This entry collects Debye temperature and elastic constant C11 of 8 crystals that contain nickel, each obtained with MACE-MPA-0 in MACE.

```
crystal	structure	elastic Debye temperature (K)	C11 (GPa)
Co2Ni3O5	R-3m	627.0	332.1
FeCo2Ni3	P4mm	483.5	347.5
CoNi6Pd	P4/mmm	470.6	289.4
AlNiRuMo	P4mm	448.2	323.6
Ni2Pd	I4/mmm	410.8	306.2
NiCu	P4/mmm	396.3	266.2
BaNi2AsP	I4mm	280.3	140.5
AlNiWMo	F-43m	266.9	229.4
```

A higher Debye temperature generally goes with a higher elastic constant C11 across these crystals. Compare Co2Ni3O5 with FeCo2Ni3: the Debye temperature is 627.0 K against 483.5 K, while the elastic constant C11 is 332.1 GPa against 347.5 GPa, so the elastic constant C11 of Co2Ni3O5 is lower despite its higher Debye temperature. The 3 crystals that contain cobalt have a mean Debye temperature of 527.0 K, the others one of 360.5 K. Co2Ni3O5 has the highest Debye temperature in the table (627.0 K), and AlNiWMo has the lowest Debye temperature (266.9 K).